**Crystals of space group P-3m1 that contain nickel: calculated elastic constant C11, elastic constant C13 and density**

The table lists 12 crystals of space group P-3m1 that contain nickel with their elastic constant C11, elastic constant C13 and density, calculated with SevenNet-0 in SevenNet 0.13.0.

```
crystal,C11 (GPa),C13 (GPa),density (g/cm³)
K2CoNiO4,59,49.2,4.34
FeNiTe2,116,66.6,8.44
NiAgSn2,116,70.7,8.19
NiPdSn2,117,95.7,8.68
Ni2IrSi6,167,147.2,6.26
Al6CoNi2,187,103.7,4.18
Al6Co2Ni,190,105.6,4.18
MnFe2Ni9,274,126.3,8.64
Al6Co2NiRu3,279,146.4,6.99
Ni3RuSi2,281,163.2,7.92
Co2NiW3,334,198.9,15.17
NiRu2,436,179.4,11.11
```

Among these crystals, K2CoNiO4 has the lowest elastic constant C13, 49.2 GPa, while that of Co2NiW3 is highest, 198.9 GPa. Comparing any two crystals, the one with the higher elastic constant C11 usually has the higher elastic constant C13 too. The tendency does not hold for Al6Co2Ni and Ni2IrSi6. Although Al6Co2Ni has the higher elastic constant C11, 190 GPa compared with 167 GPa, its elastic constant C13 of 105.6 GPa is lower than the 147.2 GPa of Ni2IrSi6. Averaged over the 3 crystals that contain ruthenium, the elastic constant C13 is 163.0 GPa. For the remaining crystals the mean is 107.1 GPa.